**Phosphorus-doped crystals: change in volume per atom, substitution energy and distance to the site's neighbours**

Here we collect 10 phosphorus-doped crystals and list their change in volume per atom, substitution energy and distance to the site's neighbours. All values were calculated with MACE-MPA-0+D3(BJ), using MACE.

| crystal | crystal structure | defect | change in volume (%) | substitution energy (eV) | mean distance to neighbours (Å) |
|---|---|---|---|---|---|
| SnS2 | P6_3mc | P-doped, cell of 24 atoms | -0.8 | 1.897 | 2.544 |
| Mo4Se3S5 | P3m1 | P-doped, cell of 36 atoms | -0.3 | 1.646 | 2.410 |
| Mo4TeSe5S2 | P3m1 | P-doped, cell of 36 atoms | -0.1 | 1.599 | 2.396 |
| HfSn2SeS5 | P3m1 | P-doped, cell of 36 atoms | -0.5 | 1.581 | 2.547 |
| AlSe | P-6m2 | P-doped, cell of 32 atoms | -0.2 | 1.265 | 2.312 |
| Ga2In2Se3S | P3m1 | P-doped, cell of 32 atoms | -0.3 | 1.195 | 2.382 |
| GaSe | R3m | P-doped, +2% biaxial strain in the (0001) plane, cell of 28 atoms | -0.5 | 1.119 | 2.342 |
| Sb2TeSe | P3m1 | P-doped, cell of 36 atoms | -1.0 | 0.692 | 2.632 |
| Na2PdC2 | P-3m1 | P-doped, cell of 30 atoms | 2.6 | 0.427 | 1.579 |
| W2TeSe3 | P3m1 | P-doped, cell of 24 atoms | -1.5 | -0.307 | 2.416 |

The distance to the site's neighbours runs from 1.579 Å for P-doped Na2PdC2 up to 2.632 Å for P-doped Sb2TeSe. Compare change in volume per atom and distance to the site's neighbours and you find that the larger the change in volume per atom, the smaller the distance to the site's neighbours, in most but not all cases. The tendency does not hold everywhere. Take P-doped Mo4Se3S5 and P-doped GaSe: P-doped Mo4Se3S5 has the larger change in volume per atom, -0.3 % against -0.5 %, but its distance to the site's neighbours of 2.410 Å is larger than the 2.342 Å of P-doped GaSe.